## Survey of distance to the site's neighbours and change in volume per atom across point defects in crystals that contain antimony

For each of 8 point defects in crystals that contain antimony, the distance to the site's neighbours and change in volume per atom given in the table were obtained from PBEsol calculations carried out with VASP.

| crystal | crystal structure | defect | mean distance to neighbours (Å) | change in volume (%) |
|---|---|---|---|---|
| Ba2AgSb | Heusler | Pb-doped, cell of 32 atoms | 3.5952 | 0.087 |
| In5SbAs4 | R3m | 6.67% Mg | 2.6112 | −0.583 |
| AlIn2SbAs2 | P3m1 | Cd-doped, cell of 24 atoms | 2.7216 | 0.978 |
| In4Sb3As | Amm2 | 6.25% Cd | 2.7467 | −0.447 |
| In4Sb3N | P-4m2 | 12.5% Cd | 2.4598 | −0.611 |
| GaIn2Sb3 | Pm | Ge-doped, cell of 24 atoms | 2.5819 | −1.910 |
| Sb2TeSeS | P-1 | P-doped, cell of 30 atoms | 2.6271 | −1.955 |
| In4SbAs3 | R3m | 6.25% Cd | 2.7059 | −0.506 |

Among the crystals in the table, Cd-doped AlIn2SbAs2 has the largest change in volume per atom, at 0.978 %, and P-doped Sb2TeSeS has the smallest change in volume per atom, at −1.955 %. In the majority of cases, the crystals of larger change in volume per atom are also those of larger distance to the site's neighbours. An exception is In4Sb3N with 12.5% Cd. Its change in volume per atom (−0.611 %) is larger than that of P-doped Sb2TeSeS (−1.955 %), yet its distance to the site's neighbours, 2.4598 Å, is smaller than the 2.6271 Å of P-doped Sb2TeSeS. Of the crystals in the table, 4 contain arsenic. Their change in volume per atom averages −0.140 %, against −1.097 % for the others.